# Calculated surface energy and electron affinity for films with (100) faces

The surface energy and electron affinity in this table come from PBEsol calculations in VASP 6.6.1 and cover 11 films with (100) faces.

| crystal | crystal structure | film | surface energy (J/m²) | electron affinity (eV) |
|---|---|---|---|---|
| Ga5As3P2(100) | Imm2 | 5.9 Å | 0.81 | 5.0 |
| HfTiO4(100) | C2 | 4.8 Å | 0.85 | 4.2 |
| MgZnHg3Te5(100) | Imm2 | 9.1 Å | 0.22 | 4.1 |
| Al2Ga2InAs5(100) | I-4m2 | 8.1 Å | 0.68 | 4.1 |
| Pb5Se3S2(100) | I4/mmm | 8.5 Å | 0.35 | 3.6 |
| In3Sb2As(100) | I-4m2 | 6.8 Å | 0.49 | 4.5 |
| Ba2ZrO4(100) | I4/mmm | 8.3 Å | 0.86 | 1.0 |
| Al2In2S5O(100) | C2 | 9.1 Å | 0.50 | 4.6 |
| Mg2ZnSe2S(100) | Cmc2_1 | 18.5 Å | 0.50 | 3.6 |
| MgZn2O3(100) | C2 | 4.8 Å | 1.25 | 3.6 |
| Zn5SeS4(100) | Imm2 | 5.7 Å | 0.53 | 3.7 |

I looked for a link between surface energy and electron affinity here and did not find a clear one. The highest surface energy in the table belongs to MgZn2O3(100) (1.25 J/m²), the lowest to MgZnHg3Te5(100) (0.22 J/m²).